**Table of mean nearest-neighbour distance and density of states near the Fermi level, films with (010) faces**

Below are 9 films with (010) faces with their mean nearest-neighbour distance and density of states near the Fermi level. Each value was computed in GPAW at the PBE level.

\begin{tabular}{lrrrr}
\hline
crystal & crystal structure & film & mean nearest-neighbour distance (Å) & DOS within 0.2 eV of the Fermi level (states/eV per atom) \\
\hline
TiRe(010) & Cmmm & 4.6 Å & 2.598 & 1.7 \\
NbW(010) & Cmme & 6.9 Å & 2.752 & 1.0 \\
NbTe2(010) & C2/m & 5.4 Å & 2.692 & 0.7 \\
Ni2SiGe(010) & Pmc2\_1 & 5.7 Å & 2.284 & 0.7 \\
TaVO4(010) & Cmmm & 10.1 Å & 1.972 & 0.5 \\
PtGe2(010) & Pnnm & 6.3 Å & 2.500 & 0.5 \\
WMoSi2Ge2(010) & Cmmm & 12.1 Å & 2.593 & 0.4 \\
CoNiGe2(010) & Pmc2\_1 & 11.9 Å & 2.330 & 0.4 \\
Hg(010) & – & 11 Å, Hg at the surface & 3.354 & 0.2 \\
\hline
\end{tabular}

Sorting by mean nearest-neighbour distance does not sort the density of states near the Fermi level in any clear way. The mean nearest-neighbour distance hardly separates TiRe(010) (2.598 Å) from WMoSi2Ge2(010) (2.593 Å). The density of states near the Fermi level does, at 1.7 states/eV per atom and 0.4 states/eV per atom.